Calculated with SevenNet-l3i5 in SevenNet: longitudinal speed of sound and elastic constant C12 of 12 crystals that contain oxygen. Mean atomic mass is a property of the formula, not a result of these runs.

```
crystal             longitudinal speed of sound (km/s)  mean atomic mass (u)  C12 (GPa)
SrAl2PbO6 (P4/mmm)                                5.99                    44      139.9
Lu2O3 (P-4m2)                                     4.54                    80      127.8
MgAlInO4 (R3m)                                    7.02                    33      116.3
Mg2ScGa3O8 (R-3m)                                 7.25                    31      110.8
LiHfTiBiO6 (R3)                                   4.78                    54       91.2
Mg4ZnO5 (R-3m)                                    7.92                    24       86.1
RbLaZr2O6 (P4/mmm)                                6.77                    50       73.2
Ba2CeNbO6 (P4/mmm)                                5.72                    60       71.9
K2NbSbO6 (Fm-3m)                                  7.94                    39       71.4
Ti2SnPbO6 (R-3)                                   4.69                    52       71.1
Ba2HfPbO6 (P4/mmm)                                5.34                    76       70.6
Sr4CaO5 (I4/m)                                    5.90                    47       47.4
```

No clear link between mean atomic mass and elastic constant C12 appears here.